### Computed density of states near the Fermi level, work function, mean nearest-neighbour distance and surface energy for films with (110) faces that contain germanium

Below are 13 films with (110) faces that contain germanium. Their density of states near the Fermi level, work function, mean nearest-neighbour distance and surface energy were calculated with PBE. The program was GPAW 26.7.0.

```
crystal	crystal structure	film	DOS within 0.2 eV of the Fermi level (states/eV per atom)	work function (eV)	mean nearest-neighbour distance (Å)	surface energy (J/m²)
TiMoSi2Ge2(110)	F222	4.2 Å	0.55	4.609	2.580	1.18
Ni2SiGe(110)	Pmm2	9.1 Å	0.29	4.652	2.347	0.74
WMoSi2Ge2(110)	P4mm	9.3 Å	0.62	4.304	2.567	1.92
LiGe(110)	I4_1/a	7.0 Å	0.32	3.588	2.645	0.49
LiAg2Ge(110)	Heusler	9.1 Å	0.33	4.201	2.736	0.66
ZrTiSi2Ge2(110)	F222	4.4 Å	0.48	3.629	2.554	1.56
GePb(110)	zinc blende	6.8 Å	0.42	4.542	2.794	0.47
TiVGe4(110)	F222	8.6 Å	0.61	4.003	2.551	1.48
Ge5Pb(110)	C2/m	8.0 Å	0.30	4.315	2.585	0.61
TiNbGe4(110)	F222	8.7 Å	0.73	4.066	2.608	1.70
MoGe2(110)	I4/mmm	7.1 Å	0.77	4.309	2.609	1.63
ZnRhIrGe(110)	F-43m	6.5 Å	0.55	4.868	2.579	1.16
ScVGe4(110)	F222	4.4 Å	0.64	4.132	2.605	0.89
```

No crystal in the table has a density of states near the Fermi level above that of MoGe2(110), which is 0.77 states/eV per atom. No crystal has one below that of Ni2SiGe(110), which is 0.29 states/eV per atom. The density of states near the Fermi level and the surface energy tend to rise together. There may be exceptions. An exception is GePb(110). Its density of states near the Fermi level of 0.42 states/eV per atom is higher than the 0.29 states/eV per atom of Ni2SiGe(110). Its surface energy of 0.47 J/m² is lower than the 0.74 J/m² of Ni2SiGe(110). Group the crystals by whether they contain molybdenum. There are 3 that do, with a mean density of states near the Fermi level of 0.65 states/eV per atom. The others have a mean density of states near the Fermi level of 0.47 states/eV per atom.